Here are 12 crystals that contain vanadium together with their net spin moments per atom. These values are calculated, not measured: the method is BLYP, and the program is SIESTA. Before these calculations, the crystal structures had been relaxed with PBEsol. Note the difference in kind here: the mean atomic mass comes from the formula alone, not from the calculations.

| crystal | net moment per atom (μB) | mean atomic mass (u) |
|---|---|---|
| Ca3VAs2C (P-6m2) | 0.32 | 48 |
| VPt3 (Cu3Au type) | 0.33 | 159 |
| Zr2VRu3Si3 (Amm2) | 0.12 | 69 |
| Sc7V (P-6m2) | 0.21 | 46 |
| ZrHfVO6 (P3m1) | 0.11 | 46 |
| Sc2V2CoCu (P4/mmm) | 0.11 | 52 |
| TiNbV2Se8 (Cmm2) | 0.22 | 73 |
| HfV3O8 (Pmmm) | 0.25 | 38 |
| VZn3 (Fmmm) | 0.56 | 62 |
| V2NiO6 (P-1) | 0.22 | 29 |
| VW4N5 (I4/m) | 0.22 | 86 |
| TiNbV2O8 (Cmm2) | 0.25 | 31 |

In this set of crystals, knowing the net spin moment per atom tells us little about the mean atomic mass.